For 8 single layers, we worked out the density of states near the Fermi level and maximum atomic spin moment. The method was LDA (VWN), and the program was FLEUR MaX-R8.1. The table shows the values. The relaxation of the structures was done beforehand, with PBEsol.

```
crystal   DOS within 0.2 eV of the Fermi level (states/eV per atom)  max. spin moment of an atom (μB)
CdFePBr                                                         0.6                              2.56
HfVS4                                                           0.6                              0.65
Fe2PCl                                                          0.8                              1.97
IrRuCl6                                                         0.9                              0.58
NiPd5Br2                                                        1.8                              1.09
CoBi2Te4                                                        0.5                              0.72
MnFePBr                                                         0.7                              2.29
MnTe                                                            0.7                              1.52
```

Looking at the density of states near the Fermi level and the maximum atomic spin moment together, we find no clear relation between them.